Crystals of space group P-43m that contain nitrogen: calculated lattice parameter a and minimum direct gap

We calculate the lattice parameter a and minimum direct gap of 8 crystals of space group P-43m that contain nitrogen with LAK, using VASP 6.6.1, and collect the results in the table below.

```
crystal  a (Å)  minimum direct gap (eV)
In4P3N   5.747                      0.3
GaIn3N4  4.934                      0.5
AlIn3N4  4.883                      1.1
Sc3AlN4  4.791                      3.0
ScAl3N4  4.520                      4.4
Ga3AlN4  4.504                      3.0
GaAl3N4  4.422                      4.4
Al3BN4   4.205                      4.4
```

The lattice parameter a and the minimum direct gap mostly move in opposite directions: where the lattice parameter a is larger, the minimum direct gap is usually smaller. The tendency breaks for ScAl3N4 and Ga3AlN4. With 4.520 Å against 4.504 Å, the lattice parameter a of ScAl3N4 is larger, yet its minimum direct gap (4.4 eV) is larger than that of Ga3AlN4 (3.0 eV). Of all entries, In4P3N shows the largest lattice parameter a (5.747 Å) and Al3BN4 the smallest (4.205 Å).